Electron affinity, ionisation energy and minimum direct gap for a set of films with (11-20) faces

Listed below are 19 films with (11-20) faces. For each, the electron affinity, ionisation energy and minimum direct gap were obtained by calculation with PBEsol+D3(BJ) in GPAW. Structural relaxation preceded the calculations and was carried out with PBEsol.

| crystal | crystal structure | film | electron affinity (eV) | ionisation energy (eV) | minimum direct gap (eV) |
|---|---|---|---|---|---|
| Li2IBr(11-20) | – | 8 Å, I at the surface | 2.24 | 6.79 | 4.6 |
| ZnS(11-20) | wurtzite | 3.8 Å | 3.17 | 6.31 | 3.1 |
| Al2PN(11-20) | R3m | 3.4 Å | 3.27 | 5.93 | 2.8 |
| MgZn3O4(11-20) | P3m1 | 4.9 Å | 4.02 | 5.91 | 1.9 |
| MgCdTeS(11-20) | P3m1 | 6.5 Å | 3.79 | 5.86 | 2.1 |
| TlAgSe2(11-20) | R3m | 4.3 Å | 4.51 | 5.54 | 1.0 |
| Zn2Hg2TeS3(11-20) | – | 8 Å, Te at the surface | 3.97 | 5.45 | 1.5 |
| AlGaPN(11-20) | P3m1 | 5.2 Å | 4.41 | 5.44 | 1.3 |
| Ga2AsP(11-20) | P3m1 | 5.9 Å | 4.54 | 5.42 | 1.4 |
| Al2GaAsP2(11-20) | P3m1 | 5.9 Å | 5.06 | 5.38 | 0.4 |
| AlAs(11-20) | wurtzite | 10.0 Å | 3.84 | 5.36 | 1.7 |
| Ga2PN(11-20) | P3m1 | 7.0 Å | 4.23 | 5.35 | 1.1 |
| In2PN(11-20) | P3m1 | 7.6 Å | 4.51 | 5.22 | 0.7 |
| ZnSiN2(11-20) | P3m1 | 9.1 Å | 4.09 | 5.17 | 1.1 |
| In4AsP3(11-20) | – | 10 Å, As at the surface | 4.09 | 5.05 | 1.0 |
| Si3SnC4(11-20) | P3m1 | 8.0 Å | 4.73 | 5.02 | 0.4 |
| Ga4Sb2AsP(11-20) | – | 8 Å, P at the surface | 3.91 | 4.75 | 1.0 |
| MgSiAs2(11-20) | P3m1 | 10.1 Å | 4.30 | 4.71 | 0.4 |
| AgBiPI(11-20) | R3m | 4.1 Å | 3.78 | 4.48 | 0.9 |

- The mean minimum direct gap is 0.6 eV over the 3 crystals that contain silicon and 1.7 eV over the remaining ones.
- Crystals with a larger minimum direct gap tend to have a higher ionisation energy as well.
- An exception is AlAs(11-20) compared with TlAgSe2(11-20). Although AlAs(11-20) has the larger minimum direct gap, 1.7 eV against 1.0 eV, its ionisation energy of 5.36 eV is lower than the 5.54 eV of TlAgSe2(11-20).